This table holds the ionisation energy and band gap for 9 films that contain zinc. None of it is measured: the numbers were computed with HSE06+D3(BJ), using VASP. The crystal structures were relaxed beforehand with PBEsol, not with the method used for these values.

```
crystal               crystal structure                     film  ionisation energy (eV)  band gap (eV)
KZnBi(100)                       P4/nmm                    4.7 Å                   3.009          0.479
Zn2Si2BiSb2As(11-20)                  –   8 Å, Bi at the surface                   4.730          0.581
Zn2Si2Sb2AsP(11-20)                   –    8 Å, P at the surface                   5.369          0.934
Zn5S3O2(110)                          –   10 Å, O at the surface                   6.180          2.497
ZnSe(10-10)                    wurtzite                   10.3 Å                   6.250          2.846
Zn5Se2S3(110)                         –  10 Å, Se at the surface                   6.315          3.251
ZnCd4Se2S3(100)                    Imm2                    4.1 Å                   6.520          3.126
CdZnS2(11-20)                      P3m1                    5.9 Å                   6.758          3.422
ZnS(110)                    zinc blende                    7.6 Å                   6.768          3.723
```

- The ionisation energy ranges from 3.009 eV for KZnBi(100) up to 6.768 eV for ZnS(110).
- Crystals with a higher ionisation energy tend to have a larger band gap as well, though this is a tendency and not a strict rule.
- An exception to watch for is ZnCd4Se2S3(100). Its ionisation energy of 6.520 eV is above the 6.315 eV of Zn5Se2S3(110), and still its band gap (3.126 eV) is smaller than that of Zn5Se2S3(110) (3.251 eV).